### Calculated surface energy, mean nearest-neighbour distance, density of states near the Fermi level and work function of films with (11-20) faces

The table below gives surface energy, mean nearest-neighbour distance, density of states near the Fermi level and work function for 8 films with (11-20) faces. All values were obtained from PBEsol calculations carried out in the unnamed plane-wave code.

```
crystal            crystal structure   film  surface energy (J/m²)  mean nearest-neighbour distance (Å)  DOS within 0.2 eV of the Fermi level (states/eV per atom)  work function (eV)
InBSbN(11-20)                    R3m  7.2 Å                  0.609                                 1.83                                                       0.22                 4.5
MoSiC2(11-20)                   P3m1  4.6 Å                  2.146                                 1.86                                                       0.49                 4.6
LiTiO2(11-20)                   R-3m  5.8 Å                  1.776                                 1.93                                                       0.35                 2.9
TiTaCN(11-20)                    R3m  6.1 Å                  3.291                                 2.05                                                       0.41                 3.9
TiWPC(11-20)                     R3m  6.3 Å                  2.385                                 2.16                                                       0.71                 4.3
Hf2AsP(11-20)               P6_3/mmc  9.2 Å                  1.948                                 2.52                                                       0.47                 4.0
Y2Sc2Si3(11-20)                P-6m2  9.4 Å                  1.129                                 2.64                                                       0.76                 3.7
Li2Mg4CoAu(11-20)               R-3m  6.8 Å                  1.026                                 2.66                                                       0.63                 3.8
```

- The density of states near the Fermi level ranges from 0.22 states/eV per atom for InBSbN(11-20) to 0.76 states/eV per atom for Y2Sc2Si3(11-20).
- In general, the density of states near the Fermi level is higher where the mean nearest-neighbour distance is larger, with some exceptions.
- TiTaCN(11-20) runs against this trend. Its mean nearest-neighbour distance is larger than that of MoSiC2(11-20) (2.05 Å against 1.86 Å), yet its density of states near the Fermi level is lower (0.41 states/eV per atom against 0.49 states/eV per atom).
- With almost equal mean nearest-neighbour distances (1.83 Å for InBSbN(11-20), 1.86 Å for MoSiC2(11-20)), the two crystals still differ distinctly in density of states near the Fermi level: 0.22 states/eV per atom against 0.49 states/eV per atom.